Crystals of space group I-4m2 and their calculated elastic constant C13 and volume per atom

The table lists the elastic constant C13 and volume per atom of 20 crystals of space group I-4m2, calculated with PET-OMat-S in UPET. The mean atomic mass requires no calculation, since it is fixed by the chemical formula.

<table>
<tr><th>crystal</th><th>C13 (GPa)</th><th>volume per atom (Å³)</th><th>mean atomic mass (u)</th></tr>
<tr><td>La2Ga5In5Co</td><td>23.0</td><td>23.893</td><td>97</td></tr>
<tr><td>GaIn2Sb2As</td><td>32.2</td><td>32.015</td><td>103</td></tr>
<tr><td>Al2GaSb3</td><td>35.0</td><td>30.169</td><td>81</td></tr>
<tr><td>Er2H2C</td><td>35.4</td><td>20.967</td><td>70</td></tr>
<tr><td>Al6GaSb7</td><td>35.7</td><td>30.198</td><td>77</td></tr>
<tr><td>Y2MoGeS8</td><td>35.9</td><td>25.288</td><td>50</td></tr>
<tr><td>CaMnCoP2</td><td>36.9</td><td>14.766</td><td>43</td></tr>
<tr><td>GaIn2As3</td><td>39.0</td><td>27.658</td><td>87</td></tr>
<tr><td>BaNbMnAs2</td><td>40.2</td><td>22.966</td><td>87</td></tr>
<tr><td>Mg3SeS2</td><td>43.8</td><td>24.334</td><td>36</td></tr>
<tr><td>Mn3SeS2</td><td>44.2</td><td>23.666</td><td>51</td></tr>
<tr><td>Zn5Te2S3</td><td>44.3</td><td>23.681</td><td>68</td></tr>
<tr><td>AlSb2P3</td><td>47.0</td><td>25.981</td><td>61</td></tr>
<tr><td>AlGa2In2P5</td><td>52.2</td><td>22.955</td><td>55</td></tr>
<tr><td>LaEuVPO8</td><td>63.5</td><td>14.598</td><td>42</td></tr>
<tr><td>LaCoCuSi2</td><td>82.3</td><td>16.643</td><td>64</td></tr>
<tr><td>VSi2BiO8</td><td>111.2</td><td>11.373</td><td>37</td></tr>
<tr><td>CoNi2Si3Ge3</td><td>113.4</td><td>14.230</td><td>53</td></tr>
<tr><td>TiMoC</td><td>121.9</td><td>12.969</td><td>52</td></tr>
<tr><td>FeCo2Ni</td><td>153.8</td><td>11.042</td><td>58</td></tr>
</table>

- The data show a tendency for the volume per atom to be smaller in crystals whose elastic constant C13 is higher.
- The tendency does not hold for AlSb2P3 relative to Er2H2C: with 47.0 GPa against 35.4 GPa, AlSb2P3 has the higher elastic constant C13, but its volume per atom of 25.981 Å³ is larger than that of Er2H2C, 20.967 Å³.
- The mean elastic constant C13 is 102.3 GPa among the 3 crystals that contain silicon and 52.0 GPa among the remainder.